For 10 crystals that contain oxygen, we calculated the band gap and effective electron mass. The calculations used PBEsol+D3(BJ) and were carried out in GPAW. The geometries used here were relaxed in advance with PBEsol. Band gaps from PBEsol+D3(BJ) typically fall short of measured values.

| crystal | band gap (eV) | electron mass (mₑ) |
|---|---|---|
| CaSO4 (I4_1/a) | 6.090 | 1.2 |
| SiO2 (P3_221) | 5.814 | 0.8 |
| KClO3 (P2_1/m) | 5.397 | 2.0 |
| NaClO3 (P2_1/m) | 5.042 | 2.5 |
| Si2GeO6 (C2) | 4.715 | 0.5 |
| Li2HIO (Pnma) | 4.352 | 0.4 |
| CaSeO4 (I4_1/a) | 3.448 | 0.5 |
| AlGa2InO6 (R3) | 2.659 | 0.2 |
| AlGa3O6 (Cm) | 2.656 | 0.3 |
| CaTeO4 (I4_1/a) | 2.058 | 0.4 |

The band gap is largest for CaSO4 (6.090 eV) and smallest for CaTeO4 (2.058 eV). Crystals with a larger effective electron mass tend to have a larger band gap as well. The tendency does not hold for NaClO3 and CaSO4. Of the two, NaClO3 has the larger effective electron mass, at 2.5 mₑ compared with 1.2 mₑ. But its band gap of 5.042 eV is smaller than the 6.090 eV of CaSO4. CaTeO4 and AlGa2InO6 likewise do not fit. The effective electron mass of CaTeO4 (0.4 mₑ) is larger than that of AlGa2InO6 (0.2 mₑ). The band gap of CaTeO4 (2.058 eV) is nevertheless smaller than that of AlGa2InO6 (2.659 eV). In CaSO4 6.090 eV, CaSeO4 3.448 eV, CaTeO4 2.058 eV, a single element moves down its group. The band gap drops steadily along the way.